Point defects in crystals that contain zirconium: maximum gap near the Fermi level, defect formation energy, maximum shift of a host atom and outward shift of the neighbours

The maximum gap near the Fermi level, defect formation energy, maximum shift of a host atom and outward shift of the neighbours shown below were computed for 7 point defects in crystals that contain zirconium using r2SCAN+rVV10 in the unnamed code.

| crystal | crystal structure | defect | max. gap near the Fermi level (eV) | defect formation energy (eV) | max. shift of a host atom (Å) | mean outward shift of neighbours (Å) |
|---|---|---|---|---|---|---|
| ZrHf2Si4SnO16 | Immm | O vacancy (site 2 of 5), cell of 23 atoms | 1.8 | 6.38 | 0.295 | 0.15 |
| ZrO2 | P4_2/nmc | Zr vacancy, cell of 23 atoms | 2.7 | 5.74 | 0.289 | 0.09 |
| ZrHf3O8 | P-4m2 | Zr-on-Hf antisite (site 2 of 2), cell of 48 atoms | 4.9 | 0.11 | 0.013 | 0.01 |
| Zr2HfTiO8 | C222 | Hf-on-Zr antisite, cell of 36 atoms | 3.5 | -0.21 | 0.024 | -0.01 |
| ZrPtTeS3 | P3m1 | S-on-Te antisite, cell of 24 atoms | 0.4 | -0.43 | 0.154 | -0.05 |
| Zr3Ni3Sb4 | I-43d | Ni vacancy, cell of 39 atoms | 0.3 | 1.23 | 0.077 | -0.06 |
| ZrTi2Pb3O9 | Cm | Zr-on-Pb antisite (5-fold site), cell of 30 atoms | 2.6 | -2.05 | 0.622 | -0.16 |

A higher defect formation energy generally goes along with a larger outward shift of the neighbours in this set. Not every pair follows this pattern. Although the Ni vacancy in Zr3Ni3Sb4 has a higher defect formation energy than the Hf-on-Zr antisite in Zr2HfTiO8, 1.23 eV versus -0.21 eV, its outward shift of the neighbours of -0.06 Å is smaller than that of the Hf-on-Zr antisite in Zr2HfTiO8, which is -0.01 Å. The defect formation energy ranges from -2.05 eV for the Zr-on-Pb antisite in ZrTi2Pb3O9 to 6.38 eV for the O vacancy in ZrHf2Si4SnO16. Throughout, the defects are neutral, and the energies assume that atoms are exchanged with the pure elements.